For 9 films that contain cadmium, the band gap, electron affinity and ionisation energy were calculated with PBE in SIESTA 5.4.2 and are given in the table. Relaxation of the crystal structures had been carried out with PBEsol in advance.

```
crystal             crystal structure    film  band gap (eV)  electron affinity (eV)  ionisation energy (eV)
Cd2Pb3Te4Se(11-20)               R-3m   6.6 Å          0.235                     4.2                   4.441
MnCdTe2(11-20)                   P3m1   6.8 Å          0.445                     4.4                   4.824
Na2CdSnS4(001)                  I-42m  16.4 Å          0.606                     5.5                   6.069
TiCdCu2S4(100)                  I-42m  10.9 Å          0.761                     5.5                   6.277
Cd4As2S(11-20)                   P3m1   8.9 Å          0.983                     4.1                   5.061
Mg2ZnCdO4(110)                   P4mm   8.8 Å          1.345                     3.3                   4.651
Cd5Te4Se(010)                     R3m   9.1 Å          1.630                     3.6                   5.252
Zn2CdHgS4(010)                     Cm   9.9 Å          1.917                     3.8                   5.685
Zn3CdHgS5(11-20)                  R3m   3.9 Å          2.708                     3.3                   6.028
```

- A tendency is seen for the electron affinity to be smaller in crystals whose band gap is larger.
- This does not hold for TiCdCu2S4(100) and Cd2Pb3Te4Se(11-20). The band gap of TiCdCu2S4(100) is larger, 0.761 eV against 0.235 eV, while its electron affinity is larger, 5.5 eV against 4.2 eV.
- The tendency is likewise not followed by Zn2CdHgS4(010) when compared with Mg2ZnCdO4(110). With 1.917 eV against 1.345 eV, the band gap of Zn2CdHgS4(010) is larger, while its electron affinity of 3.8 eV is larger than the electron affinity of 3.3 eV found for Mg2ZnCdO4(110).
- For the 3 crystals that contain zinc, the electron affinity averages 3.5 eV. The remaining crystals average 4.5 eV.